Table of elastic constant C44, band gap and mean nearest-neighbour distance for crystals of space group R3

All values in the table were calculated with LDA in CP2K and give the elastic constant C44, band gap and mean nearest-neighbour distance of 8 crystals of space group R3.

```
crystal,C44 (GPa),band gap (eV),mean nearest-neighbour distance (Å)
CdBiO3,31.2,0.72,2.18
Ge7C,51.2,0.00,2.16
Mg2TiSiO6,94.3,3.50,1.84
Si3Ge3N8,115.0,3.56,1.75
Al3BiO6,87.6,2.50,1.91
Al3GaO6,129.6,4.95,1.86
Cd2BiSbO6,32.3,1.53,2.09
YBiI6,7.0,2.61,2.99
```

- Of all entries, Al3GaO6 has the highest elastic constant C44 and YBiI6 the lowest elastic constant C44, with 129.6 GPa and 7.0 GPa.
- Crystals with a higher elastic constant C44 tend to have a smaller mean nearest-neighbour distance.
- One exception is Ge7C, whose elastic constant C44 (51.2 GPa) is higher than that of Cd2BiSbO6 (32.3 GPa) while its mean nearest-neighbour distance (2.16 Å) is larger than that of Cd2BiSbO6 (2.09 Å).